The following table contains calculated values: the density of states near the Fermi level, change in volume per atom and distance to the site's neighbours of 13 point defects in crystals that contain indium, obtained with PBEsol in the unnamed plane-wave code.

```
crystal      crystal structure                      defect  DOS within 0.4 eV of the Fermi level (states/eV per atom)  change in volume (%)  mean distance to neighbours (Å)
In                      I4/mmm   V-doped, cell of 32 atoms                                                       0.48                −2.304                            3.172
ScInCu                P6_3/mmc   Y-doped, cell of 36 atoms                                                       0.70                 1.337                            3.098
In3Cu2Au2Sn               P3m1                      25% Ni                                                       0.40                −3.263                            2.589
InRh                 CsCl type                    12.5% Ni                                                       0.53                −0.737                            2.731
InAuPd2Sn                 P3m1  Cd-doped, cell of 30 atoms                                                       0.37                 1.646                            2.883
Sc3InN                   Pm-3m  Sn-doped, cell of 35 atoms                                                       0.48                −0.134                            3.123
Sr2InPd2                  C2/c  Ag-doped, cell of 30 atoms                                                       0.47                −0.768                            2.791
Ba2MgInGe2                Pmm2  Mn-doped, cell of 24 atoms                                                       0.51                −1.567                            2.491
AlInFe6C2                Fm-3m                    8.33% Hf                                                       0.98                 6.232                            2.111
In2Pt             antifluorite                    6.25% Ga                                                       0.41                −1.122                            2.666
In5CuSe8                 F-43m  Cd-doped, cell of 28 atoms                                                       0.33                −0.277                            2.758
InAgSe2                   R-3m  Hg-doped, cell of 28 atoms                                                       0.38                −0.242                            2.850
GaIn3Sb2As2                 Pm                    12.5% Sn                                                       0.38                 0.020                            2.885
```

The change in volume per atom is largest for AlInFe6C2 with 8.33% Hf, at 6.232 %, and smallest for In3Cu2Au2Sn with 25% Ni, at −3.263 %. Knowing the change in volume per atom of a crystal in this table does not allow a reliable estimate of its distance to the site's neighbours.